# Oxygen vacancies: maximum shift of a host atom, outward shift of the neighbours, gap between filled and empty levels and defect formation energy

Here we list 12 oxygen vacancies together with their maximum shift of a host atom, outward shift of the neighbours, gap between filled and empty levels and defect formation energy. The values are results of PBEsol calculations that we run in VASP.

```
crystal    crystal structure                                                                              defect  max. shift of a host atom (Å)  mean outward shift of neighbours (Å)  gap between filled and empty levels (eV)  defect formation energy (eV)
TiO2                   Fd-3m                                                         O vacancy, cell of 23 atoms                           0.15                                 -0.12                                     0.558                         1.655
MgCO3                   R-3c                                                         O vacancy, cell of 29 atoms                           0.18                                 -0.18                                     3.347                         5.225
SiO2                P4_32_12                                                         O vacancy, cell of 23 atoms                           0.83                                 -0.30                                     5.570                         0.883
CsSbP2O8                 P-3                                           O vacancy (4-fold site), cell of 35 atoms                           0.12                                 -0.12                                     2.590                         3.837
WMoO6                   P4mm                                           O vacancy (next to 1 W), cell of 31 atoms                           0.40                                  0.40                                     0.000                         3.341
Ge4PbO9                   C2                                           O vacancy (site 5 of 5), cell of 27 atoms                           0.27                                 -0.27                                     2.414                         3.633
Na2SO4                  Cmcm                                           O vacancy (3-fold site), cell of 27 atoms                           0.28                                 -0.20                                     4.397                         3.000
Cd2MoSiO7                 Cm                                           O vacancy (site 4 of 5), cell of 32 atoms                           0.22                                 -0.08                                     0.756                         5.428
ZnO                   I4/mmm                O vacancy, −0.8% biaxial strain in the (001) plane, cell of 31 atoms                           0.08                                 -0.08                                     1.332                         1.394
W3MoO12                   P4                                           O vacancy (site 4 of 6), cell of 31 atoms                           0.51                                  0.51                                     0.000                         2.905
InAgPt3O8                R3m                                           O vacancy (site 2 of 4), cell of 25 atoms                           0.06                                 -0.06                                     0.080                         2.629
SnSiO4                  Cmmm  O vacancy (3-fold site), +0.8% biaxial strain in the (001) plane, cell of 23 atoms                           0.23                                 -0.10                                     2.192                         3.758
```

The table places the O vacancy in Cd2MoSiO7 at one end of the defect formation energy range, with 5.428 eV, and the O vacancy in SiO2 at the other, with 0.883 eV. In this table, defect formation energy and gap between filled and empty levels show no clear relation. We treat the defects as neutral and compute their energies for atom exchange with the pure elements.